**Crystals of space group P31m: mean nearest-neighbour distance, band gap, density and lattice parameter c**

Take 8 crystals of space group P31m. Their mean nearest-neighbour distance, band gap, density and lattice parameter c, as listed below, were obtained from optB88-vdW calculations in SIESTA.

```
crystal       mean nearest-neighbour distance (Å)  band gap (eV)  density (g/cm³)  c (Å)
AlB5N6                                     1.6047           5.37            3.386  4.352
Al5BN6                                     1.7804           4.62            3.223  4.889
Mg5ZnO6                                    1.9956           2.93            3.182  5.137
Sc2Al3InN6                                 1.9648           2.66            3.973  5.419
ScAl3In2N6                                 1.9698           2.18            4.638  5.506
Mg3Si2GeP3N3                               1.9829           1.58            2.798  6.071
Mg3SiGe2P3N3                               2.0092           1.44            3.093  6.124
MgZn5O6                                    1.9886           1.32            5.091  5.260
```

Now compare the band gap with the lattice parameter c. Crystals whose band gap is larger mostly have a smaller lattice parameter c. This is a tendency, not a strict rule. Not every pair follows this. For ScAl3In2N6, the band gap is 2.18 eV, above the 1.32 eV of MgZn5O6. But the lattice parameter c of ScAl3In2N6 is 5.506 Å, which is larger than the 5.260 Å of MgZn5O6.